# Calculation of minimum direct gap, transverse speed of sound and shear modulus for crystals of space group Pm

This table contains 7 crystals of space group Pm. Their minimum direct gap, transverse speed of sound and shear modulus were computed in the unnamed code with r2SCAN.

| crystal | minimum direct gap (eV) | transverse speed of sound (km/s) | shear modulus (GPa) |
|---|---|---|---|
| Al2In2As3P | 1.3 | 2.9 | 37.61 |
| In2AsP | 0.5 | 2.5 | 31.49 |
| Y3AlN4 | 2.2 | 3.0 | 42.47 |
| Mg4ZnCdO6 | 3.2 | 4.3 | 95.74 |
| Si7Ge | 0.6 | 4.9 | 66.71 |
| Al2In2BiAs3 | 0.3 | 2.4 | 31.51 |
| Si3GeSn2N8 | 2.5 | 3.9 | 70.73 |

Crystals with a higher shear modulus tend to have a larger minimum direct gap as well. An exception is found in Si7Ge and Al2In2As3P: the shear modulus of Si7Ge is higher (66.71 GPa against 37.61 GPa), yet its minimum direct gap is smaller (0.6 eV against 1.3 eV). A mean shear modulus of 33.54 GPa is found for the 3 crystals that contain indium, compared with 68.91 GPa for the rest. Of all entries, Mg4ZnCdO6 has the highest shear modulus, at 95.74 GPa, while In2AsP has the lowest, at 31.49 GPa.